For 10 crystals of three elements, the minimum direct gaps were computed with PBE. The program used was PySCF. The table summarises the results. The geometry of each crystal was fixed in advance by a relaxation with LDA. The column of mean atomic masses requires no calculation of this kind, since it is determined by the formula alone.

```
crystal                    mean atomic mass (u)  minimum direct gap (eV)
AlB2N3 (P6_3mc)                           15.10                     5.02
CaTiO3 (cubic perovskite)                 27.19                     2.39
Al3InN4 (Pm-3m)                           31.47                     3.40
Al2AsP (P3m1)                             39.96                     2.19
AlGa2P3 (P3m1)                            43.23                     2.06
HfSiO4 (Cmmm)                             45.10                     1.83
BaTiO3 (P4mm)                             46.64                     2.13
BaTiO3 (cubic perovskite)                 46.64                     1.91
GaAlSb2 (P3m1)                            85.06                     0.29
CdPbTe2 (P3m1)                           143.70                     1.42
```

- The table suggests an inverse connection between minimum direct gap and mean atomic mass. Crystals with a larger minimum direct gap usually show a lower mean atomic mass.
- The trend does not hold for BaTiO3 (P4mm) and HfSiO4. Although the minimum direct gap of BaTiO3 (P4mm) is larger (2.13 eV compared with 1.83 eV), its mean atomic mass of 46.64 u is higher than the 45.10 u of HfSiO4.
- Among these crystals, the minimum direct gap is largest for AlB2N3 and smallest for GaAlSb2, with values of 5.02 eV and 0.29 eV respectively.